## Electron–phonon coupling constant and volume per atom for a set of crystals of space group I4/mmm

In this exercise we examine 21 crystals of space group I4/mmm. The table reports their electron–phonon coupling constant and volume per atom, each calculated with PBEsol as implemented in the unnamed code.

| crystal | electron–phonon coupling λ | volume per atom (Å³) |
|---|---|---|
| LuNi2B2C | 0.910 | 10.250 |
| HfTi2CN2 | 0.783 | 10.349 |
| NiCu2 | 0.132 | 10.935 |
| ZrTi2C3 | 0.196 | 10.938 |
| ZrTa2C3 | 0.685 | 11.456 |
| Cu2Pd | 0.104 | 12.432 |
| VSi2 | 0.235 | 12.507 |
| Cu3Ag | 0.139 | 12.715 |
| LaCo2B2 | 0.325 | 12.820 |
| ZrCo2Si2 | 0.205 | 13.143 |
| PtRhRu2 | 0.501 | 13.759 |
| PdPt3 | 0.447 | 14.875 |
| LaNi2P2 | 0.335 | 14.916 |
| AgPd3 | 0.331 | 15.026 |
| CuAu2 | 0.186 | 15.151 |
| NbGa3 | 0.120 | 15.444 |
| W3Mo2 | 0.331 | 15.544 |
| LuRu2Si2 | 0.305 | 15.888 |
| Nb2Ru | 1.208 | 16.183 |
| Ta2Mo | 0.584 | 16.750 |
| Ti2Cd | 0.411 | 17.614 |

In this table, the volume per atom and the electron–phonon coupling constant show no clear relation to each other. Averaged over the 4 crystals that contain copper, the electron–phonon coupling constant is 0.140. For the remaining crystals the mean is 0.465.